Calculated with rev-vdW-DF2 in CP2K, the distance to the site's neighbours, change in volume per atom and density of states near the Fermi level of 10 point defects in crystals that contain platinum are collected in the table below.

```
crystal    crystal structure                      defect  mean distance to neighbours (Å)  change in volume (%)  DOS within 0.4 eV of the Fermi level (states/eV per atom)
Pt2WMo                  Pmm2                      25% Au                           2.8106                 1.474                                                        0.7
PdPtTe2                  R3m                    7.14% As                           2.4749                -1.232                                                        0.5
PtTeS                  P-3m1  Cl-doped, cell of 24 atoms                           2.6205                 0.048                                                        0.4
Al2PtRu              Heusler                      25% Ga                           2.6288                 1.005                                                        0.4
PtSb2                   Pa-3                    12.5% Pb                           2.8488                 1.825                                                        0.4
LaInPtSi2               Pmm2                    12.5% Ge                           2.6877                 0.982                                                        0.3
PtTeSe                  C2/m                    8.33% In                           2.7690                 1.461                                                        0.3
PtSi                    Pnma                    12.5% Ag                           2.7301                 1.701                                                        0.3
Pt3Se4S2                P3m1  Cl-doped, cell of 36 atoms                           2.6111                 0.530                                                        0.3
Pt3Se5S                 P3m1                       5% Sb                           2.6785                 0.141                                                        0.2
```

The largest change in volume per atom in the table belongs to PtSb2 with 12.5% Pb (1.825 %), the smallest to PdPtTe2 with 7.14% As (-1.232 %). Where change in volume per atom is larger, distance to the site's neighbours is usually larger too. Compare Al2PtRu with 25% Ga with LaInPtSi2 with 12.5% Ge. The change in volume per atom of Al2PtRu with 25% Ga is larger (1.005 % against 0.982 %), yet its distance to the site's neighbours (2.6288 Å) is smaller than that of LaInPtSi2 with 12.5% Ge (2.6877 Å). Of the crystals in the table, 3 contain tellurium. Their mean change in volume per atom is 0.092 %, compared with 1.094 % for the remainder.